Electron affinity and band gap of single layers

For 7 single layers the calculated electron affinity and band gap are given below. The calculations used PBE+D3(BJ) and were run in GPAW 26.7.0. Structural relaxation was done beforehand with PBEsol.

```
crystal     electron affinity (eV)  band gap (eV)
Na2SnH6O6                    1.986           3.99
Na2SnH6S6                    2.790           2.82
GaSe                         3.640           2.19
Na2SnH6Se6                   3.274           2.03
SnS2                         5.011           1.65
As2Te3                       3.388           0.91
Sb2Se3                       4.833           0.55
```

- Broadly, a larger electron affinity comes with a smaller band gap in this table, although the pattern is not strict.
- For GaSe and Na2SnH6Se6 the order is different: GaSe has the larger electron affinity (3.640 eV versus 3.274 eV), while its band gap (2.19 eV) is larger than that of Na2SnH6Se6 (2.03 eV).
- Averaged over the 3 crystals that contain sodium, the band gap is 2.95 eV. For the rest it is 1.32 eV.
- Of all entries, Na2SnH6O6 shows the largest band gap (3.99 eV) and Sb2Se3 the smallest (0.55 eV).